The table below lists the bulk modulus and transverse speed of sound of 15 crystals that contain copper, which I calculated with EAM in LAMMPS 22 Jul 2025. The mean atomic mass needs no calculation beyond the formula itself.

| crystal | structure | mean atomic mass (u) | bulk modulus (GPa) | transverse speed of sound (km/s) |
|---|---|---|---|---|
| CoNiCu2 | R-3m | 61.18 | 142 | 2.760 |
| Co2NiCu4Pt | P4mm | 78.23 | 137 | 2.232 |
| NiCu4 | C2/m | 62.58 | 147 | 2.494 |
| Cu2Pb | I4/mmm | 111.43 | 84 | 1.472 |
| Cu5Ag3 | I4/mmm | 80.17 | 143 | 2.264 |
| CoCu | P4/mmm | 61.24 | 147 | 2.636 |
| Cu2AgAu | P4/mmm | 107.98 | 126 | 1.514 |
| Fe2CoCu | Cmmm | 58.54 | 131 | 2.231 |
| CoCu4 | I4/m | 62.62 | 131 | 2.462 |
| Cu3Ag3Pt | Cmcm | 101.33 | 106 | 1.731 |
| AlCu2Pt | P-3m1 | 87.29 | 93 | 1.495 |
| Cu3AgPt2 | Amm2 | 114.78 | 158 | 1.789 |
| TaCu2 | P6/mmm | 102.68 | 138 | 2.057 |
| Cu4Ag5 | I4/mmm | 88.17 | 118 | 1.911 |
| CoCu3 | Pmmm | 62.39 | 131 | 2.495 |

I get the highest bulk modulus for Cu3AgPt2, at 158 GPa, and the lowest bulk modulus for Cu2Pb, at 84 GPa. Sorting by bulk modulus roughly sorts by transverse speed of sound too, since higher bulk moduli tend to come with higher transverse speeds of sound. I note Cu3AgPt2 against CoCu3 as an exception: the bulk modulus is 158 GPa vs. 131 GPa, so the bulk modulus of Cu3AgPt2 is higher, while its transverse speed of sound, 1.789 km/s, is lower than the 2.495 km/s I get for CoCu3.